Crystals with the wurtzite structure: band gaps

Using Quantum ESPRESSO with LDA, we calculated the band gaps for 10 crystals with the wurtzite structure. The table shows what came out. The geometries were not relaxed in this step, but earlier with PBEsol. The mean atomic mass in the table is not a result of the calculations. It follows directly from the formula.

```
crystal  band gap (eV)  mean atomic mass (u)
SiC                2.2                  20.0
ZnO                0.7                  40.7
GaN                2.0                  41.9
ZnS                2.0                  48.7
CdO                0.0                  64.2
InN                0.0                  64.4
CuBr               0.4                  71.7
GaAs               0.3                  72.3
CdSe               0.3                  95.7
GaSb               0.0                  95.7
```

- On the whole, the band gap goes down as the mean atomic mass goes up: where the mean atomic mass is higher, the band gap tends to be smaller.
- Not every pair fits. GaAs has a mean atomic mass of 72.3 u and CdO one of 64.2 u, so the mean atomic mass of GaAs is higher, but the band gap of GaAs is larger: 0.3 eV, compared with 0.0 eV for CdO.
- CdSe and InN are another exception: CdSe has the higher mean atomic mass (95.7 u against 64.4 u), yet its band gap is larger, at 0.3 eV compared with 0.0 eV.